This table gives the band gap and formation energy of 15 crystals of space group R-3m that contain oxygen, as obtained from r2SCAN calculations carried out in GPAW.

| crystal | band gap (eV) | formation energy (eV/atom) |
|---|---|---|
| Al6O | 0.0 | -0.50 |
| B6O | 2.1 | -0.75 |
| CoAgO2 | 0.7 | -0.86 |
| Co4Cu3PtO8 | 0.0 | -1.05 |
| Co4CuPt3O8 | 0.0 | -1.05 |
| CoPtO2 | 0.0 | -1.06 |
| SnSiO4 | 3.6 | -2.12 |
| BaMgC2O6 | 4.7 | -2.33 |
| Ba3Mn2O8 | 1.7 | -2.53 |
| Ba2ZnB2O6 | 4.4 | -2.70 |
| Ca3P2O8 | 6.3 | -3.07 |
| Sc3Zn2AlO8 | 3.9 | -3.07 |
| Ba2CaB2O6 | 5.0 | -3.07 |
| Sr3V2O8 | 4.1 | -3.10 |
| Y4Ti3SnO14 | 3.5 | -3.45 |

- Among the crystals in the table, Al6O has the highest formation energy (-0.50 eV/atom) and Y4Ti3SnO14 has the lowest formation energy (-3.45 eV/atom).
- Looking down the table, one sees that the band gap mostly runs opposite to the formation energy: crystals with a higher formation energy usually have a smaller band gap.
- BaMgC2O6 is an exception to this trend: its formation energy is higher than that of Y4Ti3SnO14 (-2.33 eV/atom against -3.45 eV/atom), yet its band gap is larger (4.7 eV against 3.5 eV).
- If the table is split into the 4 crystals that contain cobalt and the others, the mean formation energy is -1.01 eV/atom for the first group and -2.43 eV/atom for the second.

It should be kept in mind that such calculations cannot tell whether every one of these crystals can actually be made. Some are known only on paper.